Here we look at 9 crystals that contain sulfur. For each one the table gives density of states near the Fermi level and mean nearest-neighbour distance, calculated with rev-vdW-DF2 using VASP.

| crystal | DOS within 0.2 eV of the Fermi level (states/eV per atom) | mean nearest-neighbour distance (Å) |
|---|---|---|
| ZrS2 (P6_3/mmc) | 0.24 | 2.59 |
| ZrW2S6 (P-3m1) | 0.33 | 2.47 |
| GeSb2S4 (R-3m) | 0.39 | 2.55 |
| VPtS4 (P2/m) | 0.42 | 2.38 |
| ReWS4 (Cm) | 0.45 | 2.40 |
| GePbCS (R3m) | 0.50 | 2.17 |
| ReW2S6 (Cm) | 0.50 | 2.41 |
| CuBiS2 (P3m1) | 0.54 | 2.41 |
| CoSO (P3m1) | 0.99 | 2.03 |

Compare the columns for density of states near the Fermi level and mean nearest-neighbour distance. Where the density of states near the Fermi level is higher, the mean nearest-neighbour distance is mostly smaller. Not every pair fits. Compare ReW2S6 (density of states near the Fermi level 0.50 states/eV per atom, mean nearest-neighbour distance 2.41 Å) with VPtS4 (density of states near the Fermi level 0.42 states/eV per atom, mean nearest-neighbour distance 2.38 Å). The density of states near the Fermi level is higher for ReW2S6, and yet the mean nearest-neighbour distance is larger.